## Calculated values of formation energy and density of states near the Fermi level for crystals that contain tin

Using Quantum ESPRESSO 7.5, we computed the formation energy and density of states near the Fermi level of 15 crystals that contain tin at the PBE level. The results are listed in the table. The mean atomic mass is included for reference and is fixed by the formula, independent of the calculations.

| crystal | structure | formation energy (eV/atom) | mean atomic mass (u) | DOS within 0.2 eV of the Fermi level (states/eV per atom) |
|---|---|---|---|---|
| Sn2TeN | Pmm2 | 0.39 | 94.76 | 0.381 |
| ZnNiSn2 | P-3m1 | -0.14 | 90.37 | 0.416 |
| InAuSn | I4mm | -0.06 | 143.50 | 0.530 |
| Ge4Sn | I-4m2 | 0.04 | 81.85 | 0.066 |
| Cu5PdSn2 | Pmm2 | -0.09 | 82.70 | 0.308 |
| CdSnSb2 | R3m | 0.00 | 118.66 | 0.237 |
| SiSn3Pb | R3m | 0.19 | 118.28 | 0.166 |
| NiPtSn2 | Pnnm | -0.40 | 122.80 | 0.417 |
| ZnCuSn | Fmmm | 0.04 | 82.55 | 0.295 |
| BaSn | Cmcm | -0.72 | 128.02 | 0.400 |
| Ag3Au2PdSn2 | Pm | -0.12 | 132.67 | 0.299 |
| Ni5PdSn2 | Pmm2 | -0.19 | 79.66 | 0.654 |
| CuAuSn2 | Pnnm | -0.11 | 124.48 | 0.337 |
| SiSn8C | Imm2 | 0.39 | 98.98 | 0.230 |
| Ge7Sn3 | R3m | 0.07 | 86.45 | 0.116 |

In general, the formation energy decreases as the density of states near the Fermi level increases, so that a higher density of states near the Fermi level mostly goes with a lower formation energy. Comparing Sn2TeN and CdSnSb2 shows a deviation from this behaviour, since Sn2TeN combines a higher density of states near the Fermi level (0.381 states/eV per atom against 0.237 states/eV per atom) with a formation energy that is higher (0.39 eV/atom against 0.00 eV/atom).